Below are 11 aluminium-doped crystals, each with its distance to the site's neighbours, substitution energy and change in volume per atom as calculated with MACE-MPA-0 in MACE.

```json
[
  {"crystal": "Si2Ge3Sn", "crystal structure": "Cm", "defect": "Al-doped, cell of 24 atoms", "mean distance to neighbours (Å)": 2.4736, "substitution energy (eV)": -0.18, "change in volume (%)": -1.618},
  {"crystal": "IrSn2", "crystal structure": "fluorite", "defect": "Al-doped, cell of 24 atoms", "mean distance to neighbours (Å)": 2.6986, "substitution energy (eV)": -0.40, "change in volume (%)": -1.367},
  {"crystal": "Cd2TeSe", "crystal structure": "R3m", "defect": "Al-doped, cell of 28 atoms", "mean distance to neighbours (Å)": 2.5419, "substitution energy (eV)": 0.29, "change in volume (%)": -1.056},
  {"crystal": "Nb", "crystal structure": "bcc", "defect": "Al-doped, cell of 32 atoms", "mean distance to neighbours (Å)": 2.8854, "substitution energy (eV)": -0.54, "change in volume (%)": -0.614},
  {"crystal": "MnZn", "crystal structure": "CsCl type", "defect": "Al-doped, cell of 32 atoms", "mean distance to neighbours (Å)": 2.6179, "substitution energy (eV)": -0.55, "change in volume (%)": -0.283},
  {"crystal": "SnGeSiC", "crystal structure": "P6_3mc", "defect": "Al-doped, cell of 32 atoms", "mean distance to neighbours (Å)": 2.4865, "substitution energy (eV)": 0.67, "change in volume (%)": 0.360},
  {"crystal": "SiGe4", "crystal structure": "R3m", "defect": "Al-doped, cell of 30 atoms", "mean distance to neighbours (Å)": 2.4850, "substitution energy (eV)": 0.26, "change in volume (%)": 0.416},
  {"crystal": "Si3Ge11", "crystal structure": "R3m", "defect": "Al-doped, cell of 42 atoms", "mean distance to neighbours (Å)": 2.4898, "substitution energy (eV)": 0.15, "change in volume (%)": 0.614},
  {"crystal": "YSi2", "crystal structure": "I4_1/amd", "defect": "Al-doped, cell of 30 atoms", "mean distance to neighbours (Å)": 2.3676, "substitution energy (eV)": -0.23, "change in volume (%)": 0.674},
  {"crystal": "Si3C", "crystal structure": "Pm", "defect": "Al-doped, cell of 24 atoms", "mean distance to neighbours (Å)": 2.1132, "substitution energy (eV)": -0.32, "change in volume (%)": 0.793},
  {"crystal": "HfB2", "crystal structure": "P6/mmm", "defect": "Al-doped, +1.6% biaxial strain in the (0001) plane, cell of 24 atoms", "mean distance to neighbours (Å)": 1.9699, "substitution energy (eV)": 3.66, "change in volume (%)": 2.231}
]
```

Crystals with a larger change in volume per atom mostly have a smaller distance to the site's neighbours. Al-doped MnZn and Al-doped Si2Ge3Sn go against this. Al-doped MnZn has the larger change in volume per atom, -0.283 % to -1.618 %, while its distance to the site's neighbours of 2.6179 Å is larger than the 2.4736 Å of Al-doped Si2Ge3Sn. The distance to the site's neighbours ranges from 1.9699 Å for Al-doped HfB2 up to 2.8854 Å for Al-doped Nb.